### Calculated work function, band gap and mean nearest-neighbour distance of films with (110) faces that contain nitrogen

We report here the work function, band gap and mean nearest-neighbour distance of 9 films with (110) faces that contain nitrogen, as calculated at the PBE level in GPAW.

| crystal | crystal structure | film | work function (eV) | band gap (eV) | mean nearest-neighbour distance (Å) |
|---|---|---|---|---|---|
| B2SbN(110) | – | 8 Å, N at the surface | 5.393 | 0.0 | 1.732 |
| Al5As3N2(110) | – | 10 Å, N at the surface | 4.694 | 0.0 | 2.177 |
| AlN(110) | rock salt | 4.3 Å | 4.392 | 0.0 | 2.001 |
| V2CN(110) | P4/mmm | 4.1 Å | 3.714 | 0.0 | 1.999 |
| Ti2N(110) | I4_1/amd | 4.4 Å | 3.278 | 0.0 | 1.972 |
| Ti2CN(110) | P4/mmm | 4.3 Å | 3.263 | 0.0 | 2.075 |
| TiN(110) | rock salt | 9.0 Å | 3.067 | 0.0 | 2.053 |
| HfNbCN(110) | P4/mmm | 6.7 Å | 3.010 | 0.0 | 2.191 |
| ZrHfN2(110) | P4/mmm | 9.1 Å | 2.167 | 0.0 | 2.198 |

ZrHfN2(110) shows the largest mean nearest-neighbour distance (2.198 Å) and B2SbN(110) the smallest (1.732 Å). Broadly speaking, the mean nearest-neighbour distance and the work function move in opposite directions: where the former is larger, the latter is usually smaller. The comparison of Al5As3N2(110) with Ti2N(110) runs counter to this trend. Although Al5As3N2(110) has the larger mean nearest-neighbour distance of the two (2.177 Å against 1.972 Å), its work function is larger (4.694 eV against 3.278 eV).